**Values of change in volume per atom, substitution energy and distance to the site's neighbours obtained for point defects in crystals that contain molybdenum**

Using UPET with PET-OMAD-S+D3(BJ), the change in volume per atom, substitution energy and distance to the site's neighbours were computed for 11 point defects in crystals that contain molybdenum. The table below summarises the results.

| crystal | crystal structure | defect | change in volume (%) | substitution energy (eV) | mean distance to neighbours (Å) |
|---|---|---|---|---|---|
| CdMoTeO6 | P-42_1m | Zn-doped, cell of 36 atoms | -1.671 | -0.454 | 2.0034 |
| W3MoS8 | Imm2 | V-doped, cell of 24 atoms | -0.900 | -0.414 | 2.3256 |
| WMoSe4 | P-6m2 | S-doped, cell of 24 atoms | -0.704 | -0.664 | 2.3946 |
| MoTeSe | P-3m1 | S-doped, cell of 24 atoms | -0.671 | -0.484 | 2.3951 |
| WMoS4 | P-6m2 | Nb-doped, cell of 24 atoms | 0.541 | -0.860 | 2.4190 |
| WMoSeS3 | Pm | P-doped, cell of 24 atoms | -0.930 | 0.923 | 2.4264 |
| WMo3S8 | Pmm2 | P-doped, cell of 24 atoms | -0.189 | 1.542 | 2.4312 |
| Mo2SeS3 | P3m1 | Cl-doped, cell of 24 atoms | 0.230 | 0.769 | 2.4527 |
| MoSeS | P-6m2 | Te-doped, cell of 24 atoms | 3.081 | 1.328 | 2.6764 |
| WMoTe2Se2 | P3m1 | Sb-doped, cell of 24 atoms | 0.958 | 1.500 | 2.7134 |
| Mo2TeSe3 | P3m1 | Sb-doped, −1.5% biaxial strain in the (0001) plane, cell of 54 atoms | 0.245 | 1.358 | 2.7207 |

The table showed a tendency for the substitution energy to be higher in crystals where the distance to the site's neighbours was larger. Compared with Zn-doped CdMoTeO6, Nb-doped WMoS4 had a larger distance to the site's neighbours, 2.4190 Å against 2.0034 Å, and yet a lower substitution energy, -0.860 eV against -0.454 eV, contrary to the tendency. The highest substitution energy in the table was that of P-doped WMo3S8 (1.542 eV), and the lowest was that of Nb-doped WMoS4 (-0.860 eV). The crystals Nb-doped WMoS4 and P-doped WMo3S8 had nearly the same distance to the site's neighbours (2.4190 Å and 2.4312 Å) but clearly different values of substitution energy (-0.860 eV and 1.542 eV). Only neutral defects were considered, and the reference for exchanged atoms was the pure elements.